We calculated maximum atomic spin moment and maximum gap near the Fermi level for 6 aluminium-doped crystals that contain nitrogen. The method was r2SCAN. The program was VASP 6.6.1. The results are listed below. Before these calculations, all structures had been relaxed with PBE.

| crystal | crystal structure | defect | max. spin moment of an atom (μB) | max. gap near the Fermi level (eV) |
|---|---|---|---|---|
| Si2N2O | Cmc2_1 | Al-doped, cell of 30 atoms | 0.121 | 5.2 |
| Ge2SnN4 | Cc | Al-doped, cell of 28 atoms | 0.113 | 1.1 |
| Si3Ge3N8 | C2 | Al-doped, cell of 28 atoms | 0.087 | 2.9 |
| Ge3N4 | Fd-3m | Al-doped, cell of 28 atoms | 0.082 | 2.3 |
| Si5GeN8 | I-4 | Al-doped, cell of 28 atoms | 0.070 | 3.5 |
| Si2GeN4 | I-42d | Al-doped, cell of 28 atoms | 0.065 | 3.5 |

The maximum atomic spin moment ranges from 0.065 μB for Al-doped Si2GeN4 to 0.121 μB for Al-doped Si2N2O. The maximum gaps near the Fermi level and the maximum atomic spin moments in this table are not clearly related.